# Crystals of space group I-42m that contain phosphorus: band gaps

The band gaps of 8 crystals of space group I-42m that contain phosphorus were calculated with HSE06 in VASP 6.6.1 and are listed below. The geometries used here come from a relaxation with r2SCAN. Mean atomic mass: taken from the formula, not from the calculations. Whether each of these crystals can actually be made is not established by the calculations, and some are known only on paper.

```
crystal    band gap (eV)  mean atomic mass (u)
Ga4AsPN2            0.00                    52
In4SbAsP2           0.62                    90
In2CdSnP4           1.28                    73
Ga4SbAsP2           1.36                    67
In2CdGeP4           1.54                    67
Al4SbAsP2           1.57                    46
BeAl2SiP4           2.03                    27
Al3InP4             2.38                    40
```

The band gap tends to be smaller where the mean atomic mass is higher. This does not hold for In2CdSnP4 and Ga4AsPN2. The mean atomic mass of In2CdSnP4, 73 u, exceeds the 52 u of Ga4AsPN2, but the band gap of In2CdSnP4 is larger: 1.28 eV against 0.00 eV. Of all entries, Al3InP4 has the largest band gap and Ga4AsPN2 the smallest: 2.38 eV and 0.00 eV.